Outward shift of the neighbours and maximum shift of a host atom calculated for germanium vacancies in crystals that contain nitrogen

For this part of the report, 13 germanium vacancies in crystals that contain nitrogen were calculated with SevenNet-l3i5 in SevenNet 0.13.0, and their outward shift of the neighbours and maximum shift of a host atom are given in the table.

```
crystal,crystal structure,defect,mean outward shift of neighbours (Å),max. shift of a host atom (Å)
Ge2SiN4,Cc,"Ge vacancy (site 1 of 2), cell of 27 atoms",0.01,0.085
SiGe3Sn2N8,C2,"Ge vacancy (site 1 of 2), cell of 27 atoms",0.01,0.091
Ge3N4,P6_3/m,"Ge vacancy, cell of 27 atoms",0.05,0.123
Si2GeN4,Cc,"Ge vacancy, cell of 27 atoms",0.06,0.124
SiGe5N8,Pm,"Ge vacancy (site 1 of 5), cell of 27 atoms",0.05,0.147
LiGe2N3,Cmc2_1,"Ge vacancy, cell of 35 atoms",0.13,0.198
Si2Ge3SnN8,C2,"Ge vacancy (site 1 of 2), cell of 27 atoms",0.09,0.205
SiGeN2O,Cm,"Ge vacancy, −1.5% biaxial strain in the (001) plane, cell of 34 atoms",0.08,0.208
Si3Ge3N8,Pm,"Ge vacancy (site 2 of 3), cell of 27 atoms",0.09,0.215
SiGe3N4O2,P1,"Ge vacancy (site 3 of 3), cell of 29 atoms",-0.02,0.256
Ge2SnN4,P2_1/m,"Ge vacancy (site 1 of 2), cell of 27 atoms",0.10,0.562
Zr3Ge3N8,R3,"Ge vacancy, cell of 27 atoms",0.23,1.021
Zn3Al2Ge3N8,Cmm2,"Ge vacancy (site 2 of 2), cell of 31 atoms",0.57,1.028
```

I found that a larger maximum shift of a host atom usually went together with a larger outward shift of the neighbours. An exception to this was the Ge vacancy in SiGe3N4O2: its maximum shift of a host atom (0.256 Å) was larger than that of the Ge vacancy in Si2GeN4 (0.124 Å), but its outward shift of the neighbours (-0.02 Å) was smaller than that of the Ge vacancy in Si2GeN4 (0.06 Å). At the top end, the outward shift of the neighbours of the Ge vacancy in Zn3Al2Ge3N8 was 0.57 Å. At the bottom end was the Ge vacancy in SiGe3N4O2, with an outward shift of the neighbours of -0.02 Å. The 8 crystals that contain silicon had a mean outward shift of the neighbours of 0.05 Å, while the mean for the remaining crystals was 0.22 Å.